For 6 films with (11-20) faces, the table gives the minimum direct gap and ionisation energy that SIESTA 5.4.2 yields at the BLYP level. The structures come from a prior relaxation with r2SCAN.

| crystal | crystal structure | film | minimum direct gap (eV) | ionisation energy (eV) |
|---|---|---|---|---|
| NaNbO3(11-20) | R3c | 11.0 Å | 2.6 | 6.2 |
| GaAlAs2(11-20) | R3m | 8.0 Å | 1.7 | 4.9 |
| NaYS2(11-20) | R-3m | 8.0 Å | 2.4 | 4.5 |
| Si6GeC(11-20) | R3m | 3.7 Å | 0.9 | 4.5 |
| AlGa2In2Sb5(11-20) | R3m | 6.8 Å | 0.6 | 4.3 |
| SnPb4Te3S2(11-20) | R-3m | 8.8 Å | 1.2 | 4.2 |

Crystals with a higher ionisation energy mostly have a larger minimum direct gap as well. GaAlAs2(11-20) and NaYS2(11-20) run against this tendency: GaAlAs2(11-20) has the higher ionisation energy of the two (4.9 eV against 4.5 eV), yet its minimum direct gap, 1.7 eV, is smaller than that of NaYS2(11-20), 2.4 eV. Of all entries, NaNbO3(11-20) has the largest minimum direct gap, at 2.6 eV, and AlGa2In2Sb5(11-20) has the smallest, at 0.6 eV.